# Computed net spin moment per atom, density, band gap and formation energy for crystals that contain oxygen

Calculations with r2SCAN, carried out in the unnamed code, provided the net spin moment per atom, density, band gap and formation energy of the 7 crystals that contain oxygen given in the table.

```
crystal              net moment per atom (μB)  density (g/cm³)  band gap (eV)  formation energy (eV/atom)
Ba2InOsO6 (Fm-3m)                       0.300              8.0           1.03                     -2.2242
Ba3TaRu2O9 (P4/mmm)                     0.214              7.8           0.00                     -2.4801
Ti2NbVO8 (Immm)                         0.167              4.8           0.26                     -3.0627
NbVO4 (Pmn2_1)                          0.333              4.7           0.00                     -2.7008
FeTeO4F (C2/c)                          0.714              4.5           1.29                     -1.2990
TiVO4 (P2_12_12_1)                      0.167              4.3           0.28                     -2.9619
Ca2Cr2O5 (P4/mmm)                       0.667              4.1           0.00                     -2.6059
```

- The highest formation energy in the table is found for FeTeO4F, at -1.2990 eV/atom, and the lowest for Ti2NbVO8, at -3.0627 eV/atom.
- The net spin moments per atom and formation energies in the table are broadly correlated: crystals with a larger net spin moment per atom mostly show a higher formation energy.
- One deviation from the trend is found when NbVO4 is compared with Ba3TaRu2O9: with a larger net spin moment per atom (0.333 μB against 0.214 μB), NbVO4 nevertheless has a formation energy that is lower (-2.7008 eV/atom against -2.4801 eV/atom).
- An additional case in which the trend is not obeyed is given by Ca2Cr2O5 and Ba2InOsO6. Of the two, the larger net spin moment per atom is found for Ca2Cr2O5, at 0.667 μB versus 0.300 μB, while the formation energy of Ca2Cr2O5 is lower, at -2.6059 eV/atom versus -2.2242 eV/atom.
- When the crystals are divided according to whether they contain vanadium, the mean formation energy is -2.9085 eV/atom for the 3 that do and -2.1523 eV/atom for those that do not.